# Results for films with (100) faces: density of states near the Fermi level, mean nearest-neighbour distance and work function

The table below lists the density of states near the Fermi level, mean nearest-neighbour distance and work function of 9 films with (100) faces, all of which were calculated with PBEsol in the unnamed plane-wave code.

```
crystal             crystal structure                     film  DOS within 0.2 eV of the Fermi level (states/eV per atom)  mean nearest-neighbour distance (Å)  work function (eV)
In4CuAg(100)                     I422                    6.8 Å                                                       0.42                                 2.72               4.180
Nb2Mo3(100)                      C2/m                    6.5 Å                                                       1.17                                 2.60               4.132
TiGe2(100)                       Fddd                   11.2 Å                                                       0.64                                 2.57               4.093
TiTaSi2Ge2(100)                    C2                   10.6 Å                                                       0.50                                 2.56               4.358
InNi2Pd2SnSb2(100)                  –   7 Å, Sn at the surface                                                       0.47                                 2.55               4.463
V2In(100)                      I4/mmm                    6.3 Å                                                       1.42                                 2.48               3.691
HfTiMo2Si4(100)                  C2/m                   12.5 Å                                                       0.43                                 2.47               4.019
FeP(100)                         Pnma                    7.6 Å                                                       0.79                                 2.20               5.032
Zr3FeCo2B3C3(100)                   –  10 Å, Fe at the surface                                                       0.55                                 1.82               4.277
```

The mean nearest-neighbour distance ranges from 1.82 Å for Zr3FeCo2B3C3(100) up to 2.72 Å for In4CuAg(100). The work function and the mean nearest-neighbour distance do not appear to be connected in any clear way for these crystals.